**A table of lattice parameter a and formation energy for crystals of space group P4/nmm that contain antimony**

Collected here are 10 crystals of space group P4/nmm that contain antimony together with their lattice parameter a and formation energy, as calculated in MACE with MACE-MPA-0.

```
crystal	a (Å)	formation energy (eV/atom)
MgAgSb	4.4633	-0.143
TaSiSb	3.6178	-0.282
ZrGeSb	3.8174	-0.613
YAuSb2	4.4202	-0.649
CeAuSb2	4.4569	-0.707
LaPd2Sb2	4.7002	-0.898
NdSbTe	4.3579	-1.198
La2SbTe3	4.4761	-1.371
LaCuSbO	4.1604	-1.766
La4BiSbO4	4.0101	-2.827
```

In this table, the lattice parameter a and the formation energy show no clear relation to each other.